### Point defects in crystals that contain oxygen compared by maximum atomic spin moment and maximum gap near the Fermi level

We calculate the maximum atomic spin moment and maximum gap near the Fermi level of 7 point defects in crystals that contain oxygen with r2SCAN+rVV10, using VASP, and collect the results in the table below. A relaxation with PBE+D3(BJ) provides the crystal structures used here.

```
crystal    crystal structure                        defect  max. spin moment of an atom (μB)  max. gap near the Fermi level (eV)
CrAlCl2O2               Pmm2                         25% N                              2.64                               1.574
CuH2SO5                  P-1                         10% N                              0.70                               3.608
CdH2O2                 P-3m1                        25% Ag                              0.49                               0.832
ZrSnO4                 P-3m1     P-doped, cell of 24 atoms                              0.30                               1.702
SbOF                    Pnma  Sb vacancy, cell of 23 atoms                              0.29                               1.174
Bi2BrClO2               Imma    Pb-doped, cell of 24 atoms                              0.18                               2.343
InBrO                   Pmmn    Cd-doped, cell of 24 atoms                              0.13                               2.489
```

The largest maximum gap near the Fermi level belongs to CuH2SO5 with 10% N, with 3.608 eV. At the other end, the maximum gap near the Fermi level of CdH2O2 with 25% Ag is smallest, with 0.832 eV. The maximum atomic spin moment and the maximum gap near the Fermi level show no clear relation in this table.